## Computed maximum zone-centre phonon frequency without LO shift, band gap and birefringence of crystals that contain lithium

For 6 crystals that contain lithium, the maximum zone-centre phonon frequency without LO shift, band gap and birefringence given here were computed at the PBE level using VASP.

<table>
<tr><th>crystal</th><th>structure</th><th>max. phonon at Γ, no LO shift (cm⁻¹)</th><th>band gap (eV)</th><th>birefringence, extraordinary less ordinary index</th></tr>
<tr><td>Li6MoO6</td><td>R-3</td><td>741.50</td><td>2.546</td><td>0.0960</td></tr>
<tr><td>LiNbO3</td><td>R3m</td><td>693.80</td><td>2.811</td><td>-0.1552</td></tr>
<tr><td>LiNbMoO6</td><td>R3</td><td>920.30</td><td>2.588</td><td>-0.1345</td></tr>
<tr><td>LiO</td><td>P-62m</td><td>861.29</td><td>1.841</td><td>0.3028</td></tr>
<tr><td>LiScO2</td><td>P-6m2</td><td>515.11</td><td>2.996</td><td>0.2398</td></tr>
<tr><td>LiBr</td><td>NiAs type</td><td>377.20</td><td>4.903</td><td>-0.0081</td></tr>
</table>

The largest band gap in the table belongs to LiBr (4.903 eV), and the smallest to LiO (1.841 eV). Crystals with a larger band gap tend to have a lower maximum zone-centre phonon frequency without LO shift, although the trend is not without exceptions. One departure concerns LiNbMoO6 and Li6MoO6. The band gap is 2.588 eV for LiNbMoO6 and 2.546 eV for Li6MoO6, while the maximum zone-centre phonon frequency without LO shift is 920.30 cm⁻¹ and 741.50 cm⁻¹ respectively, so the maximum zone-centre phonon frequency without LO shift of LiNbMoO6 is higher despite the larger band gap.